### Computed heat capacity at 300 K and transverse speed of sound for a set of crystals that contain potassium

The following table collects heat capacity at 300 K and transverse speed of sound for 7 crystals that contain potassium. These are calculated values, obtained with PBEsol using VASP.

| crystal | structure | isobaric heat capacity at 300 K (J/(K·mol of atoms)) | transverse speed of sound (km/s) |
|---|---|---|---|
| RbK3I4 | Pm-3m | 26.21 | 1.331 |
| KI | rock salt | 26.12 | 1.384 |
| K2PtBr4 | P4/mmm | 25.68 | 1.276 |
| RbKTe | half-Heusler | 25.47 | 1.428 |
| K4Mg4Sb3P | I4mm | 24.31 | 2.288 |
| K4Li4Se3S | I4mm | 23.77 | 2.494 |
| KTaO3 | cubic perovskite | 20.38 | 4.290 |

The transverse speed of sound ranges from 1.276 km/s for K2PtBr4 to 4.290 km/s for KTaO3. If we compare the transverse speed of sound with the heat capacity at 300 K, we see a general tendency for a higher transverse speed of sound to come with a lower heat capacity at 300 K. RbK3I4 and K2PtBr4 are one example that goes against this tendency. RbK3I4 has the higher transverse speed of sound (1.331 km/s against 1.276 km/s), but its heat capacity at 300 K is higher: 26.21 J/(K·mol of atoms) against 25.68 J/(K·mol of atoms).